Using GPAW with PBEsol, density and lattice parameter a were computed for 7 crystals of space group P-42m that contain selenium, and these values make up the table below.

```
crystal	density (g/cm³)	a (Å)
Cu3AsSe2S2	5.2	5.3796
In5CuSe8	5.6	5.7519
Tl5CuSe8	7.2	5.8559
Ga5CuSe8	5.3	5.4447
TaCuAg2Se4	6.2	6.0516
Ga7InSe8	5.7	7.5715
Zr2HfTiSe8	6.4	6.5131
```

The lattice parameter a ranges from 5.3796 Å for Cu3AsSe2S2 up to 7.5715 Å for Ga7InSe8. If the rows are compared pairwise, the one with the higher density usually also has the larger lattice parameter a. Tl5CuSe8 runs against this trend. Its density is higher than that of Ga7InSe8 (7.2 g/cm³ against 5.7 g/cm³), yet its lattice parameter a is smaller (5.8559 Å against 7.5715 Å). Along Ga5CuSe8 5.4447 Å, In5CuSe8 5.7519 Å, Tl5CuSe8 5.8559 Å, where one element moves down its group, the lattice parameter a goes up with each step.